We calculated the defect formation energy, gap between filled and empty levels and maximum shift of a host atom of 10 point defects in crystals that contain sulfur using PBEsol as implemented in the unnamed plane-wave code. The table below collects the values.

```
crystal      crystal structure                                                                 defect  defect formation energy (eV)  gap between filled and empty levels (eV)  max. shift of a host atom (Å)
TiCdCu2S4                I-42m                                    Cd-on-Cu antisite, cell of 32 atoms                         0.323                                       0.0                          0.218
FeS2                      Pnnm                                      Cu interstitial, cell of 25 atoms                         3.350                                       0.0                          0.222
Na2PS3                    C2/m                             Na vacancy (site 2 of 2), cell of 35 atoms                         3.121                                       0.0                          0.255
Na2H6SeSO10                 P1                             Na vacancy (site 1 of 2), cell of 39 atoms                         5.787                                       0.0                          0.290
Cs4Au6S5                  P31m                                           Au vacancy, cell of 29 atoms                         1.176                                       0.1                          0.344
Sn2TeS3                   R-3m                                           Te vacancy, cell of 23 atoms                         0.675                                       0.1                          0.478
Zn2Cd2HgS5                 R3m                    S vacancy (next to 3 Cd and 1 Zn), cell of 29 atoms                         2.535                                       0.8                          0.510
CdS                        R3m  S vacancy, −0.75% biaxial strain in the (111) plane, cell of 31 atoms                         1.407                                       1.7                          0.568
Hg4TeS3                  P-43m                                           Hg vacancy, cell of 31 atoms                         1.790                                       0.0                          0.608
Ga3In2P3S3                Pmm2                                       S interstitial, cell of 34 atoms                         0.464                                       1.2                          1.375
```

The maximum shift of a host atom ranged from 0.218 Å for the Cd-on-Cu antisite in TiCdCu2S4 to 1.375 Å for the S interstitial in Ga3In2P3S3. The maximum shift of a host atom and the gap between filled and empty levels tended to go up together in this table. One exception was the Hg vacancy in Hg4TeS3 compared with the Au vacancy in Cs4Au6S5. Its maximum shift of a host atom was larger, at 0.608 Å versus 0.344 Å, but its gap between filled and empty levels, at 0.0 eV, was smaller than the 0.1 eV of the Au vacancy in Cs4Au6S5.

Here the defects were neutral. Atoms added or removed were exchanged with the pure elements, and the energies reflect that.